# Table of ionisation energy, electron affinity and band gap for single layers

For each of 11 single layers, the table shows the ionisation energy, electron affinity and band gap. These figures were computed with rev-vdW-DF2, using CP2K 2026.2. The crystal structures were relaxed beforehand with PBEsol.

```json
[
  {"crystal": "WMoO4", "ionisation energy (eV)": 6.772, "electron affinity (eV)": 5.57, "band gap (eV)": 1.203},
  {"crystal": "ZrSe2", "ionisation energy (eV)": 5.630, "electron affinity (eV)": 5.25, "band gap (eV)": 0.377},
  {"crystal": "AlGaPBr", "ionisation energy (eV)": 5.612, "electron affinity (eV)": 5.11, "band gap (eV)": 0.500},
  {"crystal": "HfSe2", "ionisation energy (eV)": 5.599, "electron affinity (eV)": 5.03, "band gap (eV)": 0.565},
  {"crystal": "In2Sb6Te5Se6S", "ionisation energy (eV)": 5.420, "electron affinity (eV)": 4.95, "band gap (eV)": 0.473},
  {"crystal": "PtSnSe2S2", "ionisation energy (eV)": 5.641, "electron affinity (eV)": 4.83, "band gap (eV)": 0.811},
  {"crystal": "PtSnTeSeS2", "ionisation energy (eV)": 5.092, "electron affinity (eV)": 4.71, "band gap (eV)": 0.385},
  {"crystal": "Al2PBr", "ionisation energy (eV)": 5.095, "electron affinity (eV)": 4.56, "band gap (eV)": 0.530},
  {"crystal": "Sb2PICl2", "ionisation energy (eV)": 5.125, "electron affinity (eV)": 4.12, "band gap (eV)": 1.003},
  {"crystal": "Bi2PICl2", "ionisation energy (eV)": 5.167, "electron affinity (eV)": 3.93, "band gap (eV)": 1.233},
  {"crystal": "Sc2PICl2", "ionisation energy (eV)": 4.879, "electron affinity (eV)": 3.91, "band gap (eV)": 0.973}
]
```

Where the ionisation energy is higher, the electron affinity is mostly larger too. Not every crystal fits. Bi2PICl2 has the higher ionisation energy (5.167 eV, against 5.092 eV for PtSnTeSeS2) but the smaller electron affinity (3.93 eV, against 4.71 eV).